This screening covers 6 crystals of space group F-43m that contain germanium. For each crystal, the lattice parameter a and degree of spin polarisation near the Fermi level were computed at the PBEsol level using the unnamed code.

```
crystal,a (Å),degree of spin polarisation (%)
Fe2CoGe,5.6316,30.27
CrFeCoGe,5.6373,98.45
MnCoRhGe,5.8472,88.53
Mn2IrGe,5.8541,97.93
MnCoIrGe,5.8808,96.93
MnCoPtGe,5.9584,54.10
```

Degree of spin polarisation near the Fermi level and lattice parameter a show no clear relation in this table. The degree of spin polarisation near the Fermi level of CrFeCoGe is the highest in this set, at 98.45 %. At the other end, Fe2CoGe has a degree of spin polarisation near the Fermi level of 30.27 %.